Below are 19 crystals that contain magnesium. For each one, the table shows the minimum direct gap and volume per atom that come out of our r2SCAN+D3(BJ) calculations in VASP.

| crystal | minimum direct gap (eV) | volume per atom (Å³) |
|---|---|---|
| MgCdTe2 (I-42d) | 2.2 | 33.9 |
| SrMg2Bi2 (P-3m1) | 1.1 | 31.6 |
| Mg4Te3Se (Pmm2) | 2.7 | 31.1 |
| MgTiSe3 (P4mm) | 1.3 | 28.5 |
| Mg2PCl (R3m) | 0.6 | 24.4 |
| MgZnSe2 (P3m1) | 2.3 | 24.1 |
| MgCl2 (Pmma) | 5.2 | 22.3 |
| Mg3AsP (Pmm2) | 1.7 | 22.3 |
| Mg2Ge (antifluorite) | 1.8 | 21.0 |
| MgSn5O6 (P4mm) | 1.7 | 17.3 |
| MgSnO2 (Imma) | 2.2 | 16.2 |
| Mg2SO4 (P2/c) | 1.4 | 14.9 |
| MgCd2SnO4 (Amm2) | 0.9 | 14.8 |
| MgZnSn2O4 (P4mm) | 1.7 | 14.3 |
| MgCu2F12 (P-4m2) | 0.5 | 12.7 |
| MgZn3O4 (Amm2) | 1.7 | 11.7 |
| MgO (wurtzite) | 4.3 | 11.6 |
| MgGeO3 (R-3) | 5.0 | 9.6 |
| MgGeH6 (R-3) | 1.2 | 8.8 |

If we plot volume per atom against minimum direct gap for these crystals, we get no clear pattern. MgCl2 has the largest minimum direct gap in the table, 5.2 eV, and MgCu2F12 has the smallest, 0.5 eV.